For 17 crystals that contain sodium I computed the Poisson's ratio, transverse speed of sound and mean nearest-neighbour distance with PET-MAD-S 1.6 in UPET 0.3.1. The table gives the results.

```
crystal          structure  Poisson's ratio  transverse speed of sound (km/s)  mean nearest-neighbour distance (Å)
NaBO2                I-42d           0.2499                              5.41                                1.684
KNaPdH4              I-4m2           0.2871                              1.93                                1.946
NaAgAu2F8             I422           0.3307                              1.60                                2.034
NaMgF3                Pnma           0.2550                              3.86                                2.037
Na3LuF6             P2_1/c           0.2900                              2.23                                2.161
CsNaGeCl6            F-43m           0.2841                              1.85                                2.517
NaInS2               I-42d           0.3690                              1.71                                2.545
Na3Sc3Ag6As4P2        P321           0.2848                              2.32                                2.693
NaLiGa2Te4           P-42c           0.3419                              1.51                                2.702
KNa3Ga6               I4mm           0.2926                              2.03                                2.781
CsNaF2              P4/mmm           0.3109                              1.94                                2.794
NaAgICl             P4/mmm           0.3211                              1.65                                2.938
Cs2NaLaCl6           Fm-3m           0.2758                              1.79                                2.960
Na6ZnCd2              C2/m           0.3087                              1.56                                2.992
Na3Sb               I4/mmm           0.2598                              2.01                                3.220
NaSrSb               P-62m           0.1969                              2.36                                3.251
NaPb3           Cu3Au type           0.3425                              1.14                                3.462
```

NaInS2 has the highest Poisson's ratio in the table (0.3690), and NaSrSb has the lowest Poisson's ratio (0.1969). As a tendency, the crystals whose Poisson's ratio is higher have a lower transverse speed of sound. KNa3Ga6 and Cs2NaLaCl6 go against this. KNa3Ga6 has the higher Poisson's ratio of the two (0.2926 against 0.2758), but its transverse speed of sound of 2.03 km/s is higher than the 1.79 km/s of Cs2NaLaCl6. NaMgF3 and Na3Sb have nearly the same Poisson's ratio (0.2550 and 0.2598) but clearly different transverse speeds of sound (3.86 km/s and 2.01 km/s).